Each row gives the calculated band gap and Young's modulus for one of 6 crystals of space group P3m1. The calculations used PBEsol, run in VASP.

| crystal | band gap (eV) | Young's modulus (GPa) |
|---|---|---|
| GaIn5Sb6 | 0.00 | 53.18 |
| AlIn5As3P3 | 0.30 | 80.84 |
| AlIn3P4 | 1.04 | 88.08 |
| AlGa2As2N | 0.00 | 102.16 |
| In3NiPd | 0.00 | 129.10 |
| YScGaN3 | 0.71 | 212.06 |

The data give no clear trend of band gap with Young's modulus.